# Computed maximum gap near the Fermi level, distance to the site's neighbours and maximum atomic spin moment for a set of germanium-doped crystals

This table contains 9 germanium-doped crystals. For each, the maximum gap near the Fermi level, distance to the site's neighbours and maximum atomic spin moment were calculated with LDA in VASP.

| crystal | crystal structure | defect | max. gap near the Fermi level (eV) | mean distance to neighbours (Å) | max. spin moment of an atom (μB) |
|---|---|---|---|---|---|
| CsZnBP2O8 | P-1 | Ge-doped, cell of 26 atoms | 4.763 | 1.7437 | 0.198 |
| BN | – | Ge-doped, sheet, cell of 32 atoms | 2.910 | 1.8034 | 0.294 |
| CsAlO2 | Fd-3m | Ge-doped, cell of 32 atoms | 3.722 | 1.8341 | 0.172 |
| LiAsO3 | R-3 | Ge-doped, cell of 40 atoms | 3.807 | 1.8878 | 0.079 |
| Mg2NbAlO6 | R3 | Ge-doped, cell of 40 atoms | 3.498 | 1.9400 | 0.183 |
| ScAlO3 | R3c | Ge-doped, cell of 40 atoms | 3.743 | 2.0242 | 0.310 |
| GaAlN2 | P-4m2 | Ge-doped, cell of 32 atoms | 1.059 | 2.2577 | 0.267 |
| ZnAlInS4 | I-4 | Ge-doped, cell of 35 atoms | 1.490 | 2.3986 | 0.170 |
| Mg3P2 | Ia-3 | Ge-doped, cell of 40 atoms | 0.941 | 2.6256 | 0.207 |

The distance to the site's neighbours is largest for Ge-doped Mg3P2, at 2.6256 Å, and smallest for Ge-doped CsZnBP2O8, at 1.7437 Å. As a tendency, the crystals with the larger distances to the site's neighbours have the smaller maximum gaps near the Fermi level. The tendency does not hold for Ge-doped ScAlO3 compared with Ge-doped BN. Although the distance to the site's neighbours of Ge-doped ScAlO3 is larger, at 2.0242 Å against 1.8034 Å, its maximum gap near the Fermi level of 3.743 eV is larger than the 2.910 eV of Ge-doped BN. The 5 crystals that contain oxygen have a mean distance to the site's neighbours of 1.8860 Å, the others a mean of 2.2713 Å.